### Maximum atomic spin moment, band gap on the k-point mesh and formation energy of crystals of four elements

The maximum atomic spin moment, band gap on the k-point mesh and formation energy shown here were obtained from PBE+U calculations in VASP 6.6.1 for 8 crystals of four elements. Gaps under 0.1 eV are given as zero. The column with the mean atomic mass was added from the formulas and was not an output of the calculations.

```
crystal,max. spin moment of an atom (μB),gap on the k-point mesh (eV),mean atomic mass (u),formation energy (eV/atom)
SrFe2Bi2O7 (R32),4.17,3.21,60.8,-1.897
Gd2Y6Rh5C12 (C2/m),6.88,0.00,60.3,-0.381
SrMn2Bi2O8 (R-3),3.02,0.85,57.2,-1.765
Rb2Mn2Sb2O7 (Imm2),3.94,0.11,48.9,-1.793
Sr3FeSbO6 (R-3c),3.74,0.00,48.8,-2.438
Sr3YVO6 (C2/c),1.82,1.83,45.3,-3.207
KV3Ge2O9 (P6_3/mmc),1.89,1.63,32.1,-2.379
V2CrO3F3 (P2_1),2.98,1.29,28.8,-2.763
```

When the crystals were compared, those with a higher mean atomic mass mostly also had a larger maximum atomic spin moment. This did not hold for Sr3YVO6 and V2CrO3F3. The mean atomic mass of Sr3YVO6 was higher, 45.3 u against 28.8 u, yet its maximum atomic spin moment was smaller, 1.82 μB against 2.98 μB. The maximum atomic spin moment ranged from 1.82 μB for Sr3YVO6 to 6.88 μB for Gd2Y6Rh5C12.